This table lists the maximum shift of a host atom, defect formation energy and outward shift of the neighbours of 16 oxygen vacancies, calculated with SevenNet-0+D3(BJ) in SevenNet 0.13.0.

| crystal | crystal structure | defect | max. shift of a host atom (Å) | defect formation energy (eV) | mean outward shift of neighbours (Å) |
|---|---|---|---|---|---|
| Si3GeO8 | C2 | O vacancy (site 3 of 4), cell of 47 atoms | 1.1 | 5.36 | -0.3 |
| Sc3GaO6 | R-3 | O vacancy, cell of 39 atoms | 1.0 | 6.18 | -0.1 |
| HfSi2SnO8 | I-4m2 | O vacancy (3-fold site), cell of 35 atoms | 0.7 | 5.63 | -0.1 |
| TeO2 | P4_12_12 | O vacancy, cell of 23 atoms | 0.5 | 2.86 | -0.2 |
| ZrHfGe2O8 | I-4 | O vacancy (site 1 of 2), cell of 23 atoms | 0.4 | 4.22 | -0.4 |
| AlInO3 | R32 | O vacancy (next to 2 Al), cell of 39 atoms | 0.3 | 5.07 | 0.3 |
| MgZn5O6 | P3m1 | O vacancy (site 3 of 6), cell of 35 atoms | 0.3 | 6.20 | -0.1 |
| Rb2Hf2O5 | P4/mmm | O vacancy (6-fold site), cell of 35 atoms | 0.3 | 7.12 | 0.3 |
| K2TaNbO6 | Pmm2 | O vacancy (site 5 of 5), cell of 29 atoms | 0.3 | 4.92 | 0.3 |
| ZrHf3O8 | I-42m | O vacancy (4-fold site), cell of 23 atoms | 0.3 | 6.75 | 0.0 |
| SnSiO4 | Cmmm | O vacancy (3-fold site), cell of 23 atoms | 0.2 | 4.51 | 0.1 |
| Zr2SiGeO8 | I-4 | O vacancy (next to 1 Si), cell of 23 atoms | 0.2 | 6.35 | -0.2 |
| Ge2CO2 | I-4m2 | O vacancy, cell of 24 atoms | 0.2 | 2.70 | -0.1 |
| Bi2SO2 | I4/mmm | O vacancy, cell of 24 atoms | 0.2 | 3.33 | 0.1 |
| ZrTiPb2O6 | Amm2 | O vacancy (next to 2 Zr), cell of 29 atoms | 0.1 | 5.17 | 0.0 |
| LaOF | P4/nmm | O vacancy, cell of 23 atoms | 0.1 | 7.52 | 0.0 |

Within the table, the defect formation energy is highest for the O vacancy in LaOF, at 7.52 eV, and lowest for the O vacancy in Ge2CO2, at 2.70 eV. The values of the outward shift of the neighbours and of the defect formation energy appear unrelated across these crystals. Only neutral defects are included, and the energies assume that atoms are exchanged with the pure elements.